### Calculated mean nearest-neighbour distance and bulk modulus for crystals of space group P4/mmm that contain cadmium

This page collects the mean nearest-neighbour distance and bulk modulus of 9 crystals of space group P4/mmm that contain cadmium, as calculated with PBE in SIESTA 5.4.2.

```
crystal   mean nearest-neighbour distance (Å)  bulk modulus (GPa)
ZnCdO2                                  2.289              156.07
NaCdO2                                  2.298               90.36
YCd4AsO4                                2.357               81.92
YCd4BiO4                                2.362               76.42
CdHgS2                                  2.775               71.42
LiCd                                    2.869               29.54
AlCd7                                   3.099               59.09
Cd7Ge                                   3.129               59.06
Cd7Pb                                   3.137               60.77
```

The mean nearest-neighbour distance is largest for Cd7Pb and smallest for ZnCdO2, at 3.137 Å and 2.289 Å respectively. The bulk modulus and the mean nearest-neighbour distance run roughly against each other in this table, in that a higher bulk modulus usually comes with a smaller mean nearest-neighbour distance. One exception is Cd7Pb against LiCd: Cd7Pb has the higher bulk modulus (60.77 GPa against 29.54 GPa), yet its mean nearest-neighbour distance is larger, at 3.137 Å compared with 2.869 Å.